### Crystals that contain bismuth: calculated effective hole mass and band gap

For 10 crystals that contain bismuth, the table shows the effective hole mass and band gap. These were obtained from LDA calculations in CP2K. The mean atomic mass in the table was not calculated. It is taken from the formula.

```
crystal                hole mass (mₑ)  mean atomic mass (u)  band gap (eV)
AlBiO3 (I4/mcm)                  1.44                    57           1.28
ZrTiCo2Bi2 (P-4m2)               1.21                   112           0.96
ScBiSb2Te6 (R3m)                 0.13                   126           0.39
BiSBr (Pnma)                     0.60                   107           1.69
YBiSe2S (R3m)                    0.51                    98           1.06
ScFeBiSbO6 (R3)                  4.61                    53           0.98
RbBiS2 (R-3m)                    0.72                    90           1.21
ScBi2SbTe6 (R3m)                 0.12                   135           0.44
CuBiAsCl (P3m1)                  0.78                    96           0.60
TiCoBi (half-Heusler)            0.70                   105           1.01
```

Of all crystals in the table, ScFeBiSbO6 has the largest effective hole mass, at 4.61 mₑ. The smallest effective hole mass belongs to ScBi2SbTe6, at 0.12 mₑ. As a tendency, the effective hole mass is smaller in crystals whose mean atomic mass is higher. This does not hold for every pair. ZrTiCo2Bi2 and YBiSe2S go against this tendency. The mean atomic mass of ZrTiCo2Bi2 is higher, 112 u against 98 u. Yet its effective hole mass is larger, 1.21 mₑ against 0.51 mₑ.

Measured band gaps are usually larger than those from LDA.